### Transverse speed of sound, maximum zone-centre phonon frequency without LO shift, formation energy and density of crystals that contain phosphorus

For this exercise we computed the transverse speed of sound, maximum zone-centre phonon frequency without LO shift, formation energy and density of 7 crystals that contain phosphorus with SevenNet-0, using SevenNet 0.13.0, and collected the results in the following table.

```
crystal      structure  transverse speed of sound (km/s)  max. phonon at Γ, no LO shift (cm⁻¹)  formation energy (eV/atom)  density (g/cm³)
SrLi2MgP2O8        P-3                              3.71                                  1052                      -2.666              3.4
Al4SbPN2          P3m1                              2.42                                   652                      -0.574              3.8
AlTlAsP           P3m1                              1.90                                   402                      -0.160              5.3
BaFe2AsP          I4mm                              2.27                                   342                      -0.748              6.2
Zr4HfP3C2         R-3m                              3.47                                   432                      -1.168              6.8
GaMo4P2C         P-3m1                              2.59                                   585                      -0.362              7.7
Hf2P             P-62m                              2.10                                   378                      -0.962             11.9
```

The transverse speed of sound is highest for SrLi2MgP2O8, at 3.71 km/s, and lowest for AlTlAsP, at 1.90 km/s. On the whole, the transverse speed of sound rises along with the maximum zone-centre phonon frequency without LO shift: where the maximum zone-centre phonon frequency without LO shift is higher, the transverse speed of sound is usually higher too. You can see an exception in Al4SbPN2 and Zr4HfP3C2: Al4SbPN2 has the higher maximum zone-centre phonon frequency without LO shift of the two, 652 cm⁻¹ compared with 432 cm⁻¹, and still its transverse speed of sound (2.42 km/s) is lower than that of Zr4HfP3C2 (3.47 km/s).